### Maximum gap near the Fermi level and substitution energy of point defects in crystals that contain oxygen

This table gives maximum gap near the Fermi level and substitution energy for 11 point defects in crystals that contain oxygen. They were computed in VASP at the LDA level.

```
crystal      crystal structure                      defect  max. gap near the Fermi level (eV)  substitution energy (eV)
SnPbBi2O6                   R3  La-doped, cell of 40 atoms                                2.05                    -5.722
Li2MnO3                   C2/m  Pt-doped, cell of 36 atoms                                0.71                     6.415
ZrTiPb2S2O4               I4mm   N-doped, cell of 30 atoms                                0.95                     2.463
KScO2                     R-3m  Rb-doped, cell of 28 atoms                                3.47                     0.409
BaZrO3        cubic perovskite  Hf-doped, cell of 40 atoms                                3.15                    -0.493
MgZn2O3                 Cmc2_1   Y-doped, cell of 36 atoms                                1.68                    -0.609
SnO2                  P4_2/mnm  Ta-doped, cell of 24 atoms                                1.41                    -2.836
HfSn3O8                   C2/m   F-doped, cell of 24 atoms                                1.72                     0.908
ZrTi2Pb3O9                  Cm   F-doped, cell of 30 atoms                                2.24                    -0.056
HfMnO3                     R3c  In-doped, cell of 40 atoms                                0.54                     1.124
Al3GaO6                     R3  Sn-doped, cell of 40 atoms                                3.58                     3.644
```

The highest substitution energy in the table belongs to Pt-doped Li2MnO3, at 6.415 eV, and the lowest to La-doped SnPbBi2O6, at -5.722 eV. No clear connection between the maximum gap near the Fermi level and the substitution energy appears in these data. The mean substitution energy is -2.550 eV for the 3 crystals that contain tin and 1.612 eV for the others.